Each row is one of 9 crystals that contain sulfur, and the columns give its minimum optical phonon frequency and volume per atom as calculated with SevenNet-l3i5 using SevenNet.

```
crystal      structure  min. optical phonon at Γ (cm⁻¹)  volume per atom (Å³)
MgCdS2            P3m1                            61.98                 24.65
SnS2O6            Pa-3                            56.65                 15.43
LiHf4CuS8        F-43m                            49.85                 20.25
MnCdS2          Pmn2_1                            37.43                 24.15
La2ZrS2N2        P-6m2                            27.45                 20.82
Ba2Fe4Se3S3       Amm2                            20.13                 21.51
Nb2S5           I4/mmm                           -93.35                 35.40
La2TiMnS6        Fm-3m                          -153.65                 20.27
BaSrV2S6         P-6m2                          -177.09                 21.83
```

Compare the volume per atom and minimum optical phonon frequency columns: no clear pattern links them. In this table, a negative frequency stands for an imaginary one, which means the structure is not stable in this form.